Substitution energy and distance to the site's neighbours computed for gallium-doped crystals

We calculated the substitution energy and distance to the site's neighbours of 8 gallium-doped crystals with PBE, using Quantum ESPRESSO. The results are listed below.

| crystal | crystal structure | defect | substitution energy (eV) | mean distance to neighbours (Å) |
|---|---|---|---|---|
| Si3N4 | P6_3/m | Ga-doped, cell of 28 atoms | 3.5 | 1.89 |
| CdPtF6 | R-3 | Ga-doped, cell of 32 atoms | -0.4 | 1.98 |
| SiC | P6_3mc | Ga-doped, cell of 32 atoms | 2.5 | 2.01 |
| Ba2SrTi3O9 | P4mm | Ga-doped, cell of 30 atoms | 5.8 | 2.01 |
| MgZnF4 | Cmmm | Ga-doped, −2% biaxial strain in the (001) plane, cell of 24 atoms | 1.5 | 2.11 |
| RuSi | CsCl type | Ga-doped, cell of 32 atoms | 0.4 | 2.59 |
| NiCu6Pt | P4/mmm | Ga-doped, cell of 32 atoms | -0.8 | 2.59 |
| Pt | fcc | Ga-doped, cell of 27 atoms | -1.7 | 2.77 |

Crystals with a larger distance to the site's neighbours mostly have a lower substitution energy. Ga-doped MgZnF4 and Ga-doped CdPtF6 go against this tendency. Ga-doped MgZnF4 has the larger distance to the site's neighbours (2.11 Å against 1.98 Å), yet its substitution energy is higher: 1.5 eV against -0.4 eV.

The mean substitution energy is -1.0 eV among the 3 crystals that contain platinum and 2.7 eV among the rest. Of all entries, Ga-doped Ba2SrTi3O9 has the highest substitution energy (5.8 eV) and Ga-doped Pt the lowest substitution energy (-1.7 eV). Ga-doped CdPtF6 and Ga-doped Ba2SrTi3O9 share almost the same distance to the site's neighbours (1.98 Å and 2.01 Å). The substitution energy still differs clearly, -0.4 eV for Ga-doped CdPtF6 against 5.8 eV for Ga-doped Ba2SrTi3O9. Defect energies are given for neutral defects, with atoms exchanged with the pure elements.